# Calculated mean nearest-neighbour distance, minimum optical phonon frequency and shear modulus of crystals that contain indium

This table gives mean nearest-neighbour distance, minimum optical phonon frequency and shear modulus for 13 crystals that contain indium. The values are not measured. They were calculated with PET-OMAD-S, using UPET 0.3.1.

```
crystal      structure  mean nearest-neighbour distance (Å)  min. optical phonon at Γ (cm⁻¹)  shear modulus (GPa)
YSc2InN4            Cm                                2.270                            99.25                  110
Y3Al3In2N8          Cm                                2.169                            87.40                   92
YAl2In3N6           Cm                                1.991                            82.25                   56
Ga3InAs4         P-4m2                                2.482                            48.32                   32
Al4GaIn2As7       Imm2                                2.480                            41.78                   32
In4AsP3          I-42m                                2.557                            62.35                   30
Ga3InSb3As         R3m                                2.580                            46.48                   26
ZrInAu2        Heusler                                2.907                            82.63                   25
GaIn2SbAs2        P3m1                                2.585                            36.35                   23
Al3In3Sb5P          Pm                                2.622                            28.05                   22
AlInSe3       P6_3/mmc                                2.553                           -81.06                   21
InSbTe2           R-3m                                3.109                            63.72                   18
In2Au3Sn          C2/m                                2.786                           -27.81                   10
```

- Among these crystals, the shear modulus ranges from 10 GPa for In2Au3Sn to 110 GPa for YSc2InN4.
- As a rule of thumb for this table, the larger the mean nearest-neighbour distance, the lower the shear modulus. Not every pair of crystals follows it.
- ZrInAu2 and AlInSe3 do not follow this tendency. ZrInAu2 has the larger mean nearest-neighbour distance (2.907 Å against 2.553 Å), but its shear modulus is higher (25 GPa against 21 GPa).

When a phonon frequency in the table is negative, read it as imaginary. A structure with imaginary frequencies is not stable in the form in which it was computed.